### Change in volume per atom and distance to the site's neighbours of point defects in crystals that contain sulfur

This data set contains 10 point defects in crystals that contain sulfur. For each, Quantum ESPRESSO 7.5 with PBE provides the calculated change in volume per atom and distance to the site's neighbours.

| crystal | crystal structure | defect | change in volume (%) | mean distance to neighbours (Å) |
|---|---|---|---|---|
| ZnS | R3m | 16.7% Ga | 3.80 | 2.4939 |
| OsS2 | Pa-3 | 25% Ta | 6.24 | 2.4490 |
| BaSnS2 | P2_1/c | Sr-doped, cell of 32 atoms | -1.17 | 3.0884 |
| Zn6Te2SeS3 | P3m1 | Sb-doped, cell of 36 atoms | 1.68 | 2.5741 |
| Zn5Cd2Te6S | R3m | 20% Ga | 1.81 | 2.6468 |
| LiScS2 | R-3m | Cl-doped, cell of 28 atoms | -0.17 | 2.7764 |
| NaS | P6_3/mmc | P-doped, cell of 32 atoms | 0.64 | 2.1585 |
| NaLi4Ag3S4 | P-43m | 25% Pb | 13.37 | 2.9149 |
| Zn3HgSeS3 | P3m1 | Au-doped, cell of 32 atoms | -1.35 | 2.5506 |
| AlCuS2 | I-42d | Cd-doped, cell of 32 atoms | 3.12 | 2.5550 |

The change in volume per atom and the distance to the site's neighbours show no clear relation in this table. At 3.0884 Å, the distance to the site's neighbours of Sr-doped BaSnS2 is the largest in the table. P-doped NaS sits at the other end with 2.1585 Å.